Listed below are 6 crystals of space group C2/m with their net spin moment per atom and degree of spin polarisation near the Fermi level. All values were calculated with rev-vdW-DF2 in VASP 6.6.1.

```
crystal   net moment per atom (μB)  degree of spin polarisation (%)
MoSn2Se6                      0.06                            17.75
CoAuSn4                       0.09                             4.01
CrPTe3                        0.55                             3.21
CrPSe3                        0.55                             6.31
CrPS3                         0.56                             3.96
VFe2Se4                       0.88                            11.55
```

When the crystals are compared by net spin moment per atom and by degree of spin polarisation near the Fermi level, no clear connection between the two is found.